Calculated values of the mean nearest-neighbour distance and density are reported for 8 crystals of two elements. VASP was used throughout, with rMS-RPBEl as the method. The mean atomic mass was obtained from the formula and not from the calculations.

| crystal | structure | mean atomic mass (u) | mean nearest-neighbour distance (Å) | density (g/cm³) |
|---|---|---|---|---|
| AsTe2 | CdI2 type | 110.04 | 2.92 | 6.7 |
| YSb | CsCl type | 105.33 | 3.29 | 6.4 |
| CuAg3 | Cu3Au type | 96.79 | 2.82 | 10.1 |
| PtSi2 | fluorite | 83.75 | 2.50 | 8.7 |
| PbF2 | fluorite | 81.73 | 2.61 | 7.5 |
| WSi2 | I4/mmm | 80.00 | 2.60 | 9.9 |
| Mo2N | P-31m | 68.64 | 2.07 | 9.3 |
| NbS | NiAs type | 62.48 | 2.52 | 6.7 |

The smallest mean nearest-neighbour distance is obtained for Mo2N, with 2.07 Å, and the largest for YSb, with 3.29 Å. Crystals with a larger mean nearest-neighbour distance tend to have a higher mean atomic mass as well. A deviation is observed for WSi2 compared with PtSi2. Its mean nearest-neighbour distance is larger (2.60 Å against 2.50 Å), but its mean atomic mass (80.00 u) is lower than that of PtSi2 (83.75 u).